Calculations with RPBE, performed in Quantum ESPRESSO, provide the band gaps of 6 crystals that contain selenium, which are shown in the table. The atomic positions and cell shapes were optimized in advance with another method, PBEsol. The column for mean atomic mass comes from the chemical formula alone and not from the calculations.

| crystal | band gap (eV) | mean atomic mass (u) |
|---|---|---|
| Hg5Se4S (R3m) | 0.000 | 135 |
| TiZnCu2Se4 (I-4) | 0.586 | 70 |
| ZnHgTeSe (Pmm2) | 0.000 | 118 |
| ZnSe (P6_3mc) | 1.543 | 72 |
| Nb3NiSe6 (P6_322) | 0.000 | 81 |
| Zn3SeS2 (P3m1) | 1.664 | 57 |

As a rule, though not without exceptions, the crystals whose band gap is larger are those whose mean atomic mass is lower. Not every pair follows this rule. With 1.543 eV against 0.586 eV, ZnSe has a larger band gap than TiZnCu2Se4, but its mean atomic mass is higher: 72 u compared with 70 u.